The table below lists band gaps for 10 crystals that contain nitrogen, calculated with HSEsol in the unnamed plane-wave code. Structures were not relaxed at this level but taken from an r2SCAN relaxation. Mean atomic mass comes from the formula alone, not from the calculations.

| crystal | structure | mean atomic mass (u) | band gap (eV) |
|---|---|---|---|
| TaNb3N4 | Pmm2 | 64.5 | 0.00 |
| Al2In4PN5 | P3m1 | 51.2 | 0.00 |
| ZrNb3N4 | I4/mmm | 53.2 | 0.00 |
| Y3Sc4N7 | R3m | 38.9 | 0.84 |
| YSc7In4N12 | I4mm | 43.0 | 1.35 |
| ScAl2InN4 | P4/mmm | 33.7 | 1.49 |
| Y2AlN3 | C2/m | 41.1 | 1.55 |
| YCN | C2/m | 38.3 | 1.57 |
| InAlN2 | C2/m | 42.5 | 2.60 |
| Si3N4 | Fd-3m | 20.0 | 4.68 |

As band gap goes up, mean atomic mass mostly goes down: entries with a larger band gap usually show a lower mean atomic mass. Compare InAlN2 with ScAl2InN4: band gap 2.60 eV against 1.49 eV, so InAlN2 has the larger band gap. Its mean atomic mass, 42.5 u, is still higher than the 33.7 u of ScAl2InN4.